Calculations with r2SCAN in GPAW were carried out for 8 crystals of three elements. The table gives the resulting densities of states near the Fermi level. The crystal structures were relaxed beforehand with PBE+D3(BJ). The column for mean atomic mass requires no calculation of the kind described above. It is determined by the formula.

\begin{tabular}{lrr}
\hline
crystal & mean atomic mass (u) & DOS within 0.2 eV of the Fermi level (states/eV per atom) \\
\hline
Nb2PdS6 (C2/m) & 54 & 0.15 \\
ZnGeN2 (P-6m2) & 42 & 0.34 \\
SnSeS (P-6m2) & 77 & 0.36 \\
TaMoSe4 (P-6m2) & 99 & 0.41 \\
NbWSe4 (Cm) & 99 & 0.45 \\
MoTeC (Cmc2\_1) & 79 & 0.49 \\
WPI (P-6m2) & 114 & 0.53 \\
ReTeS (P-6m2) & 115 & 0.81 \\
\hline
\end{tabular}

The highest density of states near the Fermi level in the table belongs to ReTeS, at 0.81 states/eV per atom. The lowest belongs to Nb2PdS6, at 0.15 states/eV per atom. In most cases, a crystal with a higher density of states near the Fermi level also has a higher mean atomic mass. The tendency does not hold for MoTeC and TaMoSe4. Although the density of states near the Fermi level of MoTeC is higher (0.49 states/eV per atom, compared with 0.41 states/eV per atom), its mean atomic mass of 79 u is lower than the 99 u of TaMoSe4.